Below you'll find distance to the site's neighbours and change in volume per atom for 18 point defects in crystals that contain cadmium. These are calculated values (SevenNet-0, run in SevenNet).

```
crystal	crystal structure	defect	mean distance to neighbours (Å)	change in volume (%)
BaCd11	I4_1/amd	Ag-doped, cell of 24 atoms	3.24	-1.080
CsCdF3	cubic perovskite	Rb-doped, cell of 40 atoms	3.19	-0.503
MgCdSn2Se4	Cmmm	6.25% Cl	3.10	2.314
CdSe	wurtzite	25% I	3.03	7.699
CdTe	zinc blende	Sb-doped, cell of 32 atoms	3.02	1.086
ZnCd3Se2S2	P3m1	Bi-doped, cell of 32 atoms	2.79	1.812
Cd5Se2S3	R3m	12.5% Sb	2.76	1.162
Ga2CdS4	I-4	Sb-doped, cell of 35 atoms	2.69	1.587
MgZnCd2S4	Pm	6.25% Cl	2.69	0.713
MgBe8CdCu2	P-4m2	Au-doped, cell of 48 atoms	2.67	1.208
ZnCd4Se5	I-4m2	4% P	2.50	-0.153
Cd2SnO4	Imma	F-doped, cell of 28 atoms	2.38	1.238
CdHg5S6	Pm	20% Al	2.35	-3.520
CdS	wurtzite	Al-doped, −0.8% biaxial strain in the (0001) plane, cell of 36 atoms	2.31	-0.776
MgCdSn2O6	R3	Bi-doped, cell of 40 atoms	2.28	2.105
In2CdO4	spinel	N-doped, cell of 28 atoms	2.19	0.487
MgCdO2	P-4m2	Cu-doped, cell of 32 atoms	2.03	-0.236
CaCdC2O6	R-3	B-doped, cell of 40 atoms	1.38	0.567
```

The change in volume per atom and the distance to the site's neighbours don't appear to be related in any obvious way here. Of all the crystals listed, Ag-doped BaCd11 has the largest distance to the site's neighbours and B-doped CaCdC2O6 the smallest distance to the site's neighbours: 3.24 Å and 1.38 Å, respectively.